The lattice parameter b, lattice parameter a and formation energy of 7 crystals of space group Pmma that contain platinum were computed with PBEsol in SIESTA 5.4.2. The table collects the results.

| crystal | b (Å) | a (Å) | formation energy (eV/atom) |
|---|---|---|---|
| Ni2PtRu3 | 3.75 | 3.708 | 0.16 |
| Mn3Ni2Pt | 3.18 | 4.042 | -0.06 |
| Fe3Ni2Pt | 3.63 | 3.651 | -0.11 |
| PtW | 2.74 | 4.474 | -0.27 |
| VPt | 2.67 | 4.355 | -0.58 |
| TaPt | 2.78 | 4.618 | -0.65 |
| NbPt | 2.78 | 4.598 | -0.67 |

Where the formation energy is higher, the lattice parameter b is usually larger too. VPt and NbPt go against this tendency. The formation energy of VPt is higher (-0.58 eV/atom against -0.67 eV/atom), yet its lattice parameter b is smaller (2.67 Å against 2.78 Å). Of all entries, Ni2PtRu3 has the largest lattice parameter b (3.75 Å). VPt has the smallest (2.67 Å). Crystals that contain nickel (3 of them) have a mean lattice parameter b of 3.52 Å, compared with 2.74 Å for the others.